### Formation energy, lattice parameter a and band gap of crystals of space group P4/mmm that contain iodine

The following table summarizes the formation energy, lattice parameter a and band gap of 8 crystals of space group P4/mmm that contain iodine, as calculated with VASP 6.6.1 at the PBE+D3(BJ) level.

| crystal | formation energy (eV/atom) | a (Å) | band gap (eV) |
|---|---|---|---|
| Cs3HI2 | -1.16 | 5.25 | 3.01 |
| MnI2 | -0.29 | 5.45 | 0.00 |
| K3HI2 | -1.12 | 4.75 | 3.53 |
| CsPbI2Cl | -1.38 | 6.34 | 1.39 |
| CuI2 | -0.08 | 5.19 | 0.00 |
| Rb3HI2 | -1.12 | 4.98 | 3.22 |
| Na3HI2 | -0.96 | 4.27 | 3.72 |
| CsPbICl2 | -1.50 | 5.67 | 1.50 |

- Of all entries, CsPbI2Cl shows the largest lattice parameter a (6.34 Å) and Na3HI2 the smallest (4.27 Å).
- In most cases, the band gap is smaller where the lattice parameter a is larger.
- Contrary to this tendency, CsPbICl2 has a larger lattice parameter a than CuI2 (5.67 Å against 5.19 Å), while its band gap is larger (1.50 eV against 0.00 eV).

Measured band gaps are, as a rule, larger than those calculated with PBE+D3(BJ).